The table below gives band gaps for 8 crystals of two elements, calculated with PW91 using GPAW 26.7.0. The atomic positions and cell shapes were taken from a prior relaxation with r2SCAN. Keep in mind that the mean atomic mass is fixed by the formula alone and is not a calculated result.

<table>
<tr><th>crystal</th><th>structure</th><th>mean atomic mass (u)</th><th>band gap (eV)</th></tr>
<tr><td>TiF2</td><td>fluorite</td><td>28.6</td><td>0.40</td></tr>
<tr><td>TiO2</td><td>P6_222</td><td>26.6</td><td>3.42</td></tr>
<tr><td>AlN</td><td>rock salt</td><td>20.5</td><td>4.65</td></tr>
<tr><td>Ta3Cu</td><td>Cu3Au type</td><td>151.6</td><td>0.00</td></tr>
<tr><td>ZrN</td><td>NiAs type</td><td>52.6</td><td>0.00</td></tr>
<tr><td>AlSb</td><td>zinc blende</td><td>74.4</td><td>1.30</td></tr>
<tr><td>RuSb4</td><td>P2_1/c</td><td>117.6</td><td>0.00</td></tr>
<tr><td>CaAg</td><td>Cmcm</td><td>74.0</td><td>0.00</td></tr>
</table>

Across the table, a higher mean atomic mass tends to go with a smaller band gap. AlSb and ZrN are an example where the tendency fails: the mean atomic mass of AlSb is higher (74.4 u against 52.6 u), and still its band gap, 1.30 eV, is larger than the 0.00 eV found for ZrN.